Minimum direct gaps of crystals of space group Cm

Using HSE06@PBE in GPAW, we calculated the minimum direct gaps of 7 crystals of space group Cm, and the results are listed below. Before these calculations, the crystal structures were relaxed with PBEsol. For mean atomic mass, the formula is all that is needed, so this column is not a calculated property.

| crystal | minimum direct gap (eV) | mean atomic mass (u) |
|---|---|---|
| Mg5SnO6 | 3.32 | 28 |
| Al3In2BN6 | 2.77 | 34 |
| Mg3HgO4 | 1.93 | 42 |
| Ga2InP3 | 1.91 | 58 |
| Al5GaSb6 | 1.43 | 78 |
| AlSbP2 | 1.14 | 53 |
| Ge3Sn2Te4Se | 0.52 | 104 |

On the whole, minimum direct gap and mean atomic mass pull in opposite directions here: where the minimum direct gap is larger, the mean atomic mass is usually lower. Exceptions exist. Take Ga2InP3: its minimum direct gap, 1.91 eV, is larger than that of AlSbP2, 1.14 eV. Yet its mean atomic mass, 58 u, is higher than that of AlSbP2, 53 u. The table spans minimum direct gap values from 0.52 eV for Ge3Sn2Te4Se up to 3.32 eV for Mg5SnO6.